# Calculated work function and mean nearest-neighbour distance of films with (10-10) faces

The table lists the work function and mean nearest-neighbour distance of 19 films with (10-10) faces, calculated with PBEsol in GPAW 26.7.0.

| crystal | crystal structure | film | work function (eV) | mean nearest-neighbour distance (Å) |
|---|---|---|---|---|
| BaSr2(10-10) | – | 11 Å, Ba at the surface | 2.423 | 4.14 |
| LuY(10-10) | R-3m | 4.0 Å | 3.108 | 3.28 |
| In(10-10) | P6_3/mmc | 11.4 Å | 3.960 | 3.24 |
| In2BiTe3(10-10) | P-3m1 | 7.7 Å | 4.178 | 2.99 |
| Ag3Au(10-10) | – | 10 Å, Au at the surface | 4.972 | 2.82 |
| SrAs(10-10) | P-62m | 7.1 Å | 2.920 | 2.80 |
| AuSn(10-10) | – | 8 Å, Sn at the surface | 4.258 | 2.78 |
| RhPb(10-10) | P6/mmm | 16.4 Å | 4.168 | 2.74 |
| HfAl2(10-10) | P6_3/mmc | 13.5 Å | 3.966 | 2.72 |
| CuAg3(10-10) | – | 10 Å, Cu at the surface | 4.640 | 2.69 |
| Zn(10-10) | hcp | 9.0 Å | 4.405 | 2.59 |
| ZnInNiSn(10-10) | – | 7 Å, In at the surface | 3.941 | 2.51 |
| CoCu(10-10) | NiAs type | 4.3 Å | 4.859 | 2.37 |
| AuS(10-10) | wurtzite | 6.6 Å | 5.763 | 2.35 |
| ZrTa2C3(10-10) | P-3m1 | 11.0 Å | 4.457 | 2.12 |
| ScInN2(10-10) | R-3m | 5.6 Å | 4.644 | 2.08 |
| Ta2NbN3(10-10) | P-62m | 13.5 Å | 4.675 | 2.05 |
| WN(10-10) | wurtzite | 5.0 Å | 5.010 | 1.91 |
| InCuO2(10-10) | R-3m | 4.8 Å | 5.430 | 1.88 |

Where the mean nearest-neighbour distance is larger, the work function is mostly smaller. Compare Ag3Au(10-10) and ZnInNiSn(10-10). The mean nearest-neighbour distance is larger for Ag3Au(10-10) (2.82 Å) than for ZnInNiSn(10-10) (2.51 Å), while the work function is larger for Ag3Au(10-10) (4.972 eV) than for ZnInNiSn(10-10) (3.941 eV). At the two ends of the range in work function stand AuS(10-10), with 5.763 eV, and BaSr2(10-10), with 2.423 eV. For the 3 entries that contain gold, the mean work function comes to 4.998 eV. For the rest it is 4.174 eV.